## Ionisation energy and minimum direct gap of films that contain antimony

SIESTA calculations at the PW91 level were carried out for 11 films that contain antimony, and the resulting ionisation energy and minimum direct gap are tabulated below. The crystal structures were relaxed beforehand with PBEsol.

| crystal | crystal structure | film | ionisation energy (eV) | minimum direct gap (eV) |
|---|---|---|---|---|
| K3SbS4(001) | I-43m | 11.5 Å | 5.504 | 2.217 |
| Si4SbN3O2(110) | – | 9 Å, Sb at the surface | 4.822 | 1.750 |
| GaIn2SbAs2(11-20) | P3m1 | 4.3 Å | 4.992 | 1.673 |
| Li2NbSbO6(010) | Amm2 | 10.0 Å | 7.479 | 1.246 |
| In2SbP(11-20) | P3m1 | 8.7 Å | 4.868 | 1.213 |
| In3SbAs2(100) | I-4m2 | 6.6 Å | 4.630 | 0.801 |
| Ga3SbAs2(100) | C2 | 18.5 Å | 4.630 | 0.686 |
| Rb3Sb(0001) | P6_3/mmc | 11.1 Å | 1.204 | 0.673 |
| ZnSnSbAs(11-20) | R3m | 8.5 Å | 4.633 | 0.602 |
| Al3Ga2Sb5(100) | C2 | 14.6 Å | 4.430 | 0.463 |
| GaIn4Sb5(100) | Imm2 | 6.8 Å | 4.499 | 0.364 |

The minimum direct gap is mostly larger where the ionisation energy is higher. An exception is formed by Li2NbSbO6(010) and Si4SbN3O2(110): the ionisation energy of Li2NbSbO6(010) (7.479 eV) is higher than that of Si4SbN3O2(110) (4.822 eV), yet its minimum direct gap (1.246 eV) is smaller than that of Si4SbN3O2(110) (1.750 eV). The ionisation energy ranges from 1.204 eV for Rb3Sb(0001) to 7.479 eV for Li2NbSbO6(010).